Listed below are the density, mean nearest-neighbour distance, electronic permittivity and band gap of 7 crystals that contain caesium, each of them calculated at the PBEsol level with VASP 6.6.1.

| crystal | structure | density (g/cm³) | mean nearest-neighbour distance (Å) | electronic relative permittivity | band gap (eV) |
|---|---|---|---|---|---|
| CsAlS2 | Fd-3m | 2.9 | 2.6902 | 3.92 | 1.88 |
| Cs2SnCl6 | Fm-3m | 3.6 | 2.7199 | 2.98 | 2.61 |
| Cs2SnBr5Cl | I4mm | 4.4 | 2.8463 | 3.51 | 1.35 |
| Cs2SnF6 | Fm-3m | 4.4 | 2.2654 | 2.14 | 5.68 |
| CsAg2PS4 | I-42m | 4.5 | 2.3423 | 6.33 | 1.15 |
| Cs4IClF2 | P4/m | 4.3 | 3.0591 | 2.79 | 3.19 |
| CsRbGe2Cl6 | Pm | 3.0 | 2.5424 | 3.07 | 3.63 |

The largest mean nearest-neighbour distance in the table is found for Cs4IClF2, namely 3.0591 Å, and the smallest for Cs2SnF6, namely 2.2654 Å. For the crystals considered here, knowing the mean nearest-neighbour distance says little about the density, as no consistent relation between them can be seen.